Table of minimum direct gap, effective electron mass and formation energy for crystals of space group P4/nmm

The table below lists the minimum direct gap, effective electron mass and formation energy of 9 crystals of space group P4/nmm, calculated with PBEsol in VASP 6.6.1.

| crystal | minimum direct gap (eV) | electron mass (mₑ) | formation energy (eV/atom) |
|---|---|---|---|
| CaAgTeF | 1.34 | 0.21 | -1.89 |
| KCuTe | 0.71 | 0.32 | -0.50 |
| LaCuSO | 1.57 | 0.61 | -2.14 |
| SrCdF4 | 3.82 | 0.57 | -3.05 |
| RbMgBi | 0.42 | 0.06 | -0.50 |
| SrCdAsF | 0.94 | 0.16 | -1.85 |
| BaSrZrHfO6 | 3.36 | 0.47 | -3.43 |
| SrAgSBr | 1.21 | 0.33 | -1.24 |
| SrZnNF | 1.35 | 0.28 | -1.61 |

Averaged over the 5 crystals that contain strontium, the formation energy comes to -2.24 eV/atom. The other crystals average -1.26 eV/atom. The formation energy and the minimum direct gap tend to move in opposite directions in this table, although not every pair of crystals follows the pattern. One exception is SrCdF4, whose formation energy of -3.05 eV/atom is higher than the -3.43 eV/atom of BaSrZrHfO6, whilst its minimum direct gap, 3.82 eV, is larger than 3.36 eV.